The table below collects the calculated densities of states near the Fermi level of 10 crystals that contain arsenic, obtained with PBEsol in GPAW. The structures used here had been relaxed beforehand with r2SCAN. The mean atomic mass in the table is not a result of the calculations but follows from the formula.

| crystal | mean atomic mass (u) | DOS within 0.2 eV of the Fermi level (states/eV per atom) |
|---|---|---|
| Cd3BiSbAs2 (P-6m2) | 117 | 0.23 |
| Cd6Sb3As (R-3m) | 111 | 0.36 |
| Cd3BiAs2P (P-6m2) | 104 | 0.20 |
| Ga3Sb2As (P3m1) | 88 | 0.03 |
| InBSbAs (Pmm2) | 81 | 0.41 |
| Ga3SbAsP (P3m1) | 73 | 0.03 |
| CuGeAsSe (R3m) | 73 | 0.17 |
| Cu3AsSe2S2 (Cmm2) | 61 | 0.26 |
| Cu3AsS4 (P-43m) | 49 | 0.34 |
| B2AsN (Pmn2_1) | 28 | 0.03 |

Here the density of states near the Fermi level and the mean atomic mass appear to vary independently of each other.